The table below summarises the band gap and ionisation energy of 7 films that contain beryllium. All values were obtained from PBEsol calculations performed in GPAW. The geometries used here were obtained from earlier relaxations with r2SCAN.

```
crystal           crystal structure   film  band gap (eV)  ionisation energy (eV)
BeSiAs2(110)                  I-42d  7.5 Å            0.6                   5.175
Zn2BeS3(11-20)                 P3m1  7.3 Å            3.0                   6.266
ZnBeCdSe3(11-20)               P3m1  5.9 Å            2.1                   5.823
Zn2BeSe2S(11-20)               P3m1  9.5 Å            2.4                   5.777
BeF2(0001)                   P3_121  7.0 Å            7.0                   8.977
Zn2BeTeS2(010)                 Imm2  7.8 Å            1.7                   4.902
BeCd4Te3Se2(010)                 Cm  8.6 Å            1.6                   5.548
```

In broad terms, the band gap tends to be larger where the ionisation energy is higher. Comparing BeSiAs2(110) with Zn2BeTeS2(010) illustrates a departure from the trend. With an ionisation energy of 5.175 eV against 4.902 eV, BeSiAs2(110) might be expected to follow the pattern, yet its band gap of 0.6 eV is smaller than the 1.7 eV found for Zn2BeTeS2(010). Values of the ionisation energy range from 4.902 eV for Zn2BeTeS2(010) to 8.977 eV for BeF2(0001).